Elastic constant C12, volume per atom and maximum zone-centre phonon frequency without LO shift, crystals of space group P4mm

12 crystals of space group P4mm with their elastic constant C12, volume per atom and maximum zone-centre phonon frequency without LO shift, calculated with PET-MAD-S 1.6 in UPET.

| crystal | C12 (GPa) | volume per atom (Å³) | max. phonon at Γ, no LO shift (cm⁻¹) |
|---|---|---|---|
| Cu2GeSbP | 44 | 18.820 | 240.67 |
| Nb2W2CN | 201 | 12.767 | 638.71 |
| Ti3Nb2Al11 | 91 | 15.845 | 361.68 |
| NaSr2SiBr | 6 | 42.902 | 257.25 |
| MgZrInRu | 55 | 19.162 | 288.22 |
| W2Si3Ge | 109 | 13.757 | 441.82 |
| NaSr2SiCl | 5 | 42.261 | 258.53 |
| Na2Ag2TeSe | 13 | 23.751 | 166.56 |
| La2Ga4Pd3Ir | 64 | 19.409 | 206.70 |
| AlPd2Ir2As | 115 | 15.615 | 424.65 |
| NaSr2SiI | 10 | 42.100 | 278.58 |
| AlAg2Ir2As | 112 | 16.960 | 376.24 |

Mostly, a crystal with a larger volume per atom has a lower elastic constant C12. For La2Ga4Pd3Ir the volume per atom is larger than for Cu2GeSbP (19.409 Å³, 18.820 Å³), but the elastic constant C12 is higher (64 GPa, 44 GPa). Nb2W2CN tops the table in elastic constant C12 with 201 GPa, and NaSr2SiCl comes last with 5 GPa.